**Crystals of space group P2/m that contain silicon: band gaps**

Below are band gaps of 15 crystals of space group P2/m that contain silicon. None of the values is measured. They were computed in the unnamed code with r2SCAN. Mean atomic mass comes from the chemical formula, not from the calculations.

| crystal | band gap (eV) | mean atomic mass (u) |
|---|---|---|
| TiSi3O8 | 1.589 | 22 |
| Si3GeO8 | 4.887 | 24 |
| Si3SnO8 | 3.948 | 28 |
| ZrSiGe2O8 | 1.943 | 33 |
| SiGeSn2O8 | 2.341 | 39 |
| Si3Ge | 0.671 | 39 |
| CoNi2RuSi8 | 0.000 | 42 |
| Co2NiRuSi8 | 0.000 | 42 |
| SiSn3O8 | 2.247 | 43 |
| Ti4Si3Ge | 0.000 | 44 |
| Ti2SiGe | 0.000 | 49 |
| CoNiIrRuSi8 | 0.000 | 53 |
| SiGe3 | 0.305 | 61 |
| NiIr2RuSi8 | 0.000 | 64 |
| Hf4Si3Ge | 0.000 | 109 |

Sorting by mean atomic mass roughly reverses the order by band gap. The crystals with a higher mean atomic mass mostly show a smaller band gap. Compare SiGe3 with CoNi2RuSi8. The mean atomic mass of SiGe3 is higher, at 61 u against 42 u. The band gap of SiGe3 is larger, at 0.305 eV against 0.000 eV. This breaks the trend. Mean band gap: 2.826 eV for the 6 crystals that contain oxygen, 0.108 eV for all others.